Here we have 9 crystals that contain tellurium. Their bulk modulus, mean nearest-neighbour distance, transverse speed of sound and shear modulus were computed with SevenNet-0, using SevenNet.

```
crystal,structure,bulk modulus (GPa),mean nearest-neighbour distance (Å),transverse speed of sound (km/s),shear modulus (GPa)
Mg3Zn2CdTe6,Pm,36,2.75,1.6,12
MnPb3Te2Se2,Pm,34,2.85,1.4,15
Au2HgSiTe3S,Cm,21,2.47,0.7,4
Th2SiGeTe2,P4/mmm,73,3.08,1.9,29
CaMg3Te8,R-3,36,2.85,1.1,6
Mg3Te2Se,I-4m2,38,2.71,2.0,14
FeCu2SiTe4,Fmm2,49,2.59,1.4,11
NaBiTe2,R-3m,27,3.20,1.5,13
LuSc7Te,P-6,63,3.08,1.7,14
```

On the whole, the transverse speed of sound follows the shear modulus: a crystal with a higher shear modulus usually has a higher transverse speed of sound. Look at MnPb3Te2Se2 and Mg3Zn2CdTe6 to see that the rule is not strict: MnPb3Te2Se2 has a higher shear modulus (15 GPa against 12 GPa), but a lower transverse speed of sound (1.4 km/s against 1.6 km/s). For the transverse speed of sound, the extremes are Mg3Te2Se (2.0 km/s) and Au2HgSiTe3S (0.7 km/s).